The table lists the change in volume per atom, distance to the site's neighbours and maximum gap near the Fermi level of 15 antimony-doped crystals that contain germanium, calculated with r2SCAN in VASP.

<table>
<tr><th>crystal</th><th>crystal structure</th><th>defect</th><th>change in volume (%)</th><th>mean distance to neighbours (Å)</th><th>max. gap near the Fermi level (eV)</th></tr>
<tr><td>GeBi2O5</td><td>Cmc2_1</td><td>Sb-doped, cell of 32 atoms</td><td>3.1</td><td>1.983</td><td>1.33</td></tr>
<tr><td>Si2GeN4</td><td>Pm</td><td>Sb-doped, cell of 28 atoms</td><td>3.0</td><td>2.005</td><td>1.75</td></tr>
<tr><td>Cd2GeSn2O8</td><td>C2/m</td><td>Sb-doped, cell of 26 atoms</td><td>1.4</td><td>2.024</td><td>1.14</td></tr>
<tr><td>Ge3N4</td><td>P6_3/m</td><td>Sb-doped, cell of 28 atoms</td><td>3.0</td><td>2.043</td><td>1.82</td></tr>
<tr><td>SiGeSn2O8</td><td>Cmmm</td><td>Sb-doped, cell of 24 atoms</td><td>1.7</td><td>2.058</td><td>1.50</td></tr>
<tr><td>GeSiC2</td><td>P-4m2</td><td>Sb-doped, cell of 32 atoms</td><td>1.9</td><td>2.091</td><td>1.67</td></tr>
<tr><td>HfGe5N8</td><td>I-4</td><td>Sb-doped, cell of 28 atoms</td><td>3.0</td><td>2.133</td><td>0.62</td></tr>
<tr><td>Be2SiGeP4</td><td>I-4</td><td>Sb-doped, cell of 32 atoms</td><td>2.6</td><td>2.436</td><td>0.84</td></tr>
<tr><td>Si7Ge</td><td>R3m</td><td>Sb-doped, cell of 32 atoms</td><td>1.2</td><td>2.556</td><td>0.66</td></tr>
<tr><td>Si6Ge</td><td>R3m</td><td>Sb-doped, cell of 42 atoms</td><td>0.9</td><td>2.568</td><td>0.65</td></tr>
<tr><td>Si2Ge</td><td>Pm</td><td>Sb-doped, cell of 24 atoms</td><td>2.1</td><td>2.588</td><td>0.56</td></tr>
<tr><td>Si3Ge2</td><td>Cm</td><td>Sb-doped, cell of 30 atoms</td><td>1.8</td><td>2.600</td><td>0.66</td></tr>
<tr><td>SiGe</td><td>P-6m2</td><td>Sb-doped, cell of 36 atoms</td><td>2.0</td><td>2.607</td><td>0.44</td></tr>
<tr><td>Si3Ge2Sn</td><td>P3m1</td><td>Sb-doped, cell of 24 atoms</td><td>0.2</td><td>2.608</td><td>0.51</td></tr>
<tr><td>Mg2Ge</td><td>antifluorite</td><td>Sb-doped, cell of 24 atoms</td><td>2.5</td><td>2.930</td><td>0.33</td></tr>
</table>

As a tendency, the distance to the site's neighbours is smaller where the maximum gap near the Fermi level is larger. Compare Sb-doped Ge3N4 and Sb-doped GeBi2O5: Sb-doped Ge3N4 has the larger maximum gap near the Fermi level (1.82 eV, 1.33 eV), but the larger distance to the site's neighbours (2.043 Å, 1.983 Å). The distance to the site's neighbours ranges from 1.983 Å for Sb-doped GeBi2O5 to 2.930 Å for Sb-doped Mg2Ge. Averaged over the 3 crystals that contain oxygen, the distance to the site's neighbours is 2.022 Å, against 2.430 Å for the others.